The values in the table are computed ones: the minimum optical phonon frequency and volume per atom of 14 crystals that contain nitrogen, from MACE-MPA-0 runs in MACE. Unlike the other columns, the mean atomic mass needs no calculation. It follows from the formula.

```
crystal,structure,mean atomic mass (u),min. optical phonon at Γ (cm⁻¹),volume per atom (Å³)
Li3N,ReO3 type,8.7,224.07,14.6
Sc5B2N7,C2/m,24.6,-221.63,11.2
ScAlN2,P-6m2,25.0,-100.17,11.7
Ca3AlN3,P4/mmm,27.0,105.49,16.5
SrCN2,R-3m,31.9,182.95,17.7
YSc5N6,P-3m1,33.1,100.17,12.1
ScGa4BN6,P3m1,34.9,-92.24,11.2
YAl2InN4,P3m1,39.2,51.48,13.8
ZrVSiN,R3m,46.1,91.40,13.6
Ga3InN4,I4/mmm,47.5,-150.08,10.6
LuSc2InN4,P2/m,54.5,112.31,12.2
ZrHfGe2N4,Pmm2,58.9,-205.27,12.9
Zr2HfNbN4,P-6m2,63.7,103.15,11.6
ZrHfRuN3,P-3m1,68.8,-305.78,11.4
```

The minimum optical phonon frequency spans the range from −305.78 cm⁻¹ for ZrHfRuN3 to 224.07 cm⁻¹ for Li3N. Most crystals with a larger volume per atom also show a higher minimum optical phonon frequency, but this holds as a tendency rather than a rule. Compare ZrHfGe2N4 with Zr2HfNbN4. Although ZrHfGe2N4 has a larger volume per atom (12.9 Å³ versus 11.6 Å³), its minimum optical phonon frequency is lower (−205.27 cm⁻¹ versus 103.15 cm⁻¹). We see the same kind of deviation for YAl2InN4 relative to LuSc2InN4. Its volume per atom is larger (13.8 Å³, compared with 12.2 Å³ for LuSc2InN4), and still its minimum optical phonon frequency is lower, at 51.48 cm⁻¹ as opposed to 112.31 cm⁻¹. ScGa4BN6 and ZrHfRuN3 have almost the same volume per atom, 11.2 Å³ and 11.4 Å³, but their minimum optical phonon frequency differs clearly, −92.24 cm⁻¹ against −305.78 cm⁻¹. A word on the phonon table for those new to it: negative frequencies are how imaginary ones are written, and any structure that has them is not stable in this form.